Below are defect formation energy, maximum shift of a host atom and outward shift of the neighbours of 9 point defects in crystals that contain silicon. The values come from PET-OMat-S calculations run in UPET.

```
crystal	crystal structure	defect	defect formation energy (eV)	max. shift of a host atom (Å)	mean outward shift of neighbours (Å)
Mg2SiSnN4	I-4	Si vacancy, cell of 31 atoms	11.316	0.366	0.36
Si2GeN4	Cc	Ge-on-Si antisite (site 1 of 2), cell of 28 atoms	2.274	0.098	0.09
Si5GeN8	I-4	Ge-on-Si antisite (site 1 of 2), cell of 28 atoms	2.454	0.097	0.09
Ge2SiN4	Cc	Ge vacancy (site 2 of 2), cell of 27 atoms	7.662	0.222	0.09
YNbBe2Si2	P-3m1	Y vacancy, cell of 23 atoms	4.449	0.062	0.01
ZrTi3Si8	C222	Si vacancy (site 1 of 3), cell of 23 atoms	2.152	0.094	-0.01
Co3IrSi4	R3	Si vacancy (next to 6 Co, 1 Ir and 6 Si), cell of 31 atoms	1.653	0.121	-0.02
ZnSiO3	R32	Si-on-Zn antisite, cell of 40 atoms	1.847	0.434	-0.22
CdSiSnO5	C2/c	Si-on-Sn antisite, cell of 48 atoms	-2.067	0.273	-0.23
```

The largest maximum shift of a host atom in the table belongs to the Si-on-Zn antisite in ZnSiO3 (0.434 Å), the smallest to the Y vacancy in YNbBe2Si2 (0.062 Å). Outward shift of the neighbours and maximum shift of a host atom show no clear relation in this table.

The defect energies are for neutral defects, with atoms exchanged with the pure elements.